Let's look at 13 crystals that contain silicon. We use UPET 0.3.1 with PET-MAD-S 1.6 to calculate their volume per atom, density and formation energy, and the table sums them up. We don't compute the mean atomic mass. It follows directly from the chemical formula.

```
crystal     structure  mean atomic mass (u)  volume per atom (Å³)  density (g/cm³)  formation energy (eV/atom)
BaSiF6           P2/m                  34.9                  13.7              4.2                       -2.93
Si5GeN8           I-4                  23.2                   9.8              3.9                       -1.03
Hf2Si3PbN8         C2                  54.3                  12.0              7.5                       -0.91
YAlSi            Cmcm                  48.0                  19.6              4.1                       -0.68
Si2SnN4            Pm                  33.0                  12.1              4.5                       -0.62
NbPtSi2          Pmmm                  86.0                  14.5              9.8                       -0.51
Mg2Cu3Si     P6_3/mmc                  44.6                  14.0              5.3                       -0.25
Cu2HgSiTe4      I-42m                 108.3                  28.1              6.4                       -0.16
Cu4SiSn3P8         C2                  55.4                  20.2              4.6                       -0.05
SiGe               Pm                  50.4                  21.4              3.9                        0.01
Si7Ge3Sn2          Cm                  54.3                  22.9              3.9                        0.11
SiPb2N4         I-42d                  71.2                  14.1              8.4                        0.29
SiC3              R3m                  16.0                   8.0              3.3                        0.39
```

If we compare any two crystals, the one with the higher mean atomic mass most often has the larger volume per atom as well. Not every pair follows it. SiPb2N4 has a mean atomic mass of 71.2 u and SiGe one of 50.4 u, but the volume per atom of SiPb2N4 is 14.1 Å³, which is smaller than the 21.4 Å³ of SiGe.